The table lists the ionisation energy and electron affinity of 9 films that contain antimony, calculated with LDA in SIESTA.

```
crystal          crystal structure                    film  ionisation energy (eV)  electron affinity (eV)
Bi3SbTe4S2(010)                 Cm                   8.5 Å                   4.734                   4.368
SrCd2Sb2(10-11)                  –  7 Å, Sr at the surface                   4.340                   3.708
GaSb(110)              zinc blende                  17.1 Å                   4.539                   4.104
BaCd2Sb2(10-11)                  –  7 Å, Ba at the surface                   3.958                   3.352
CaZn2Sb2(11-20)              P-3m1                   8.8 Å                   4.043                   3.250
ZnSiSb2(11-20)                P3m1                   4.3 Å                   5.160                   4.317
GaInSb2(11-20)                P3m1                   4.4 Å                   5.129                   3.853
InSb(110)              zinc blende                   6.9 Å                   4.666                   4.524
GaInBiSb(11-20)                R3m                   9.1 Å                   4.402                   3.929
```

The electron affinity and the ionisation energy tend to increase together across the table. The tendency does not hold for GaSb(110) and GaInSb2(11-20): the electron affinity of GaSb(110) is larger (4.104 eV against 3.853 eV), but its ionisation energy, 4.539 eV, is lower than that of GaInSb2(11-20), 5.129 eV. Of the crystals listed, InSb(110) has the largest electron affinity, at 4.524 eV, and CaZn2Sb2(11-20) the smallest electron affinity, at 3.250 eV.